For 10 crystals that contain carbon, the volume per atom, density and density of states near the Fermi level were calculated with PBEsol, using the unnamed code, and the results are collected in the following table.

\begin{tabular}{lrrrr}
\hline
crystal & structure & volume per atom (Å³) & density (g/cm³) & DOS within 0.2 eV of the Fermi level (states/eV per atom) \\
\hline
NbMoSiC & P3m1 & 12.95 & 7.339 & 0.70 \\
NbSi3Ge2C2 & P3m1 & 15.61 & 4.607 & 0.44 \\
V5CN4 & R-3m & 8.51 & 6.296 & 0.73 \\
LiC6 & P6/mmm & 8.39 & 2.235 & 0.16 \\
W2CO & P3m1 & 11.99 & 13.701 & 0.36 \\
Fe3C2F & P-4m2 & 8.60 & 6.773 & 0.60 \\
Si3SnC4 & Cm & 11.59 & 4.494 & 0.19 \\
ZrNb3C4 & Cmmm & 11.39 & 7.619 & 0.35 \\
HfSi3Ge2C2 & P3m1 & 14.82 & 6.052 & 0.35 \\
Nb2VCN2 & I4/mmm & 10.11 & 7.574 & 0.59 \\
\hline
\end{tabular}

At the extremes of the table are NbSi3Ge2C2, whose volume per atom of 15.61 Å³ is the largest volume per atom listed, and LiC6, whose volume per atom of 8.39 Å³ is the smallest volume per atom. Comparing the density with the volume per atom across the table reveals no consistent pattern.

For any crystal, dividing the mean atomic mass by the volume per atom yields the density. In units of u and Å³, the result is multiplied by 1.6605 to express it in g/cm³. Of the crystals in the table, 4 contain silicon. Their mean volume per atom is 13.74 Å³, while that of the remaining crystals is 9.83 Å³.